The effective electron mass and effective hole mass reported here for 11 crystals that contain oxygen are calculated values. They were obtained with VASP, using TASK. The crystal structures were relaxed beforehand with r2SCAN. Unlike the other columns, the mean atomic mass is not obtained from the calculations but from the formula of each crystal.

| crystal | structure | electron mass (mₑ) | hole mass (mₑ) | mean atomic mass (u) |
|---|---|---|---|---|
| InPO4 | I4_1/amd | 0.403 | 6.71 | 35 |
| SrNiO3 | P6_3/mmc | 1.605 | 3.64 | 39 |
| Mn3WO6 | R-3 | 1.197 | 2.42 | 44 |
| ScAlGa2O6 | R3 | 0.446 | 2.06 | 31 |
| V2MoO8 | Cmm2 | 1.038 | 1.99 | 30 |
| BaTiAl2O6 | P4/mmm | 1.259 | 1.97 | 34 |
| SrGaBO4 | Pnma | 0.475 | 1.97 | 33 |
| Mn3MoO6 | R-3 | 0.967 | 1.64 | 36 |
| TiO2 | Pbca | 1.514 | 1.50 | 27 |
| LiTaO2 | P6_3/mmc | 1.439 | 0.66 | 55 |
| Mg4Bi2O | I4/mmm | 0.267 | 0.31 | 76 |

When the crystals are compared by effective hole mass, no consistent trend in the mean atomic mass is observed. Of the crystals listed, InPO4 has the largest effective hole mass (6.71 mₑ) and Mg4Bi2O the smallest effective hole mass (0.31 mₑ). No conclusion about the synthesis of all of these crystals can be drawn from calculations of this type, and some of them have been described only on paper.